Calculated mean nearest-neighbour distance, minimum direct gap and density of crystals of two elements

The table below lists the mean nearest-neighbour distance, minimum direct gap and density of 6 crystals of two elements, as calculated with revM06 in VASP. The column giving the mean atomic mass follows from the formula and therefore carries no computational uncertainty.

| crystal | structure | mean atomic mass (u) | mean nearest-neighbour distance (Å) | minimum direct gap (eV) | density (g/cm³) |
|---|---|---|---|---|---|
| Mg2C | antifluorite | 20 | 2.3288 | 3.98 | 2.588 |
| YN | rock salt | 51 | 2.4498 | 3.27 | 5.812 |
| HgS | wurtzite | 116 | 2.5705 | 1.82 | 7.364 |
| HgSe | wurtzite | 140 | 2.6736 | 1.25 | 7.861 |
| Ca2C | antifluorite | 31 | 2.7271 | 2.15 | 2.451 |
| HgTe | wurtzite | 164 | 2.8347 | 1.38 | 7.738 |

A tendency can be seen for the density to be higher in those crystals whose mean atomic mass is higher. One departure from this pattern concerns Ca2C and Mg2C. The mean atomic mass of Ca2C is higher (31 u against 20 u), while its density is lower (2.451 g/cm³ against 2.588 g/cm³). The density of Ca2C is below that of Mg2C even though its atoms are heavier. This follows from the volume per atom, which is 20.818 Å³ for Ca2C and 12.963 Å³ for Mg2C.